## Calculated transverse speed of sound, volume per atom and Young's modulus of crystals of space group R3

The following table contains calculated transverse speed of sound, volume per atom and Young's modulus for 12 crystals of space group R3. The calculations were done with SevenNet-l3i5 in SevenNet.

| crystal | transverse speed of sound (km/s) | volume per atom (Å³) | Young's modulus (GPa) |
|---|---|---|---|
| Al5GaN6 | 5.484 | 10.80 | 280 |
| Al3InO6 | 4.605 | 9.73 | 270 |
| ScAlGaInO6 | 3.919 | 10.91 | 215 |
| Fe4Co3 | 2.819 | 11.59 | 180 |
| HfTiCd2O6 | 2.942 | 12.34 | 168 |
| CoNi3O6 | 2.916 | 9.35 | 137 |
| Y3TiO6 | 2.975 | 13.82 | 118 |
| Ta3Nb3HgSn | 1.764 | 18.89 | 109 |
| TiFe2BiO6 | 2.213 | 12.19 | 86 |
| ScAlGaInS6 | 2.780 | 20.04 | 77 |
| ScAlGaInSe6 | 1.845 | 23.69 | 48 |
| NaAgBi2O6 | 1.490 | 15.18 | 43 |

In general, the Young's modulus is higher where the transverse speed of sound is higher, though not in every case. The tendency does not hold for Y3TiO6 and Fe4Co3. The transverse speed of sound of Y3TiO6 is higher (2.975 km/s, against 2.819 km/s for Fe4Co3). Its Young's modulus is lower (118 GPa, against 180 GPa). Likewise, ScAlGaInS6 does not follow the trend when compared with Ta3Nb3HgSn. With a transverse speed of sound of 2.780 km/s, ScAlGaInS6 exceeds the 1.764 km/s of Ta3Nb3HgSn, while its Young's modulus (77 GPa) is lower than the 109 GPa found for Ta3Nb3HgSn. I obtain the highest transverse speed of sound for Al5GaN6, with 5.484 km/s, and the lowest for NaAgBi2O6, with 1.490 km/s. The transverse speed of sound of Fe4Co3 (2.819 km/s) is close to that of ScAlGaInS6 (2.780 km/s), whereas the Young's modulus is 180 GPa for Fe4Co3 and 77 GPa for ScAlGaInS6.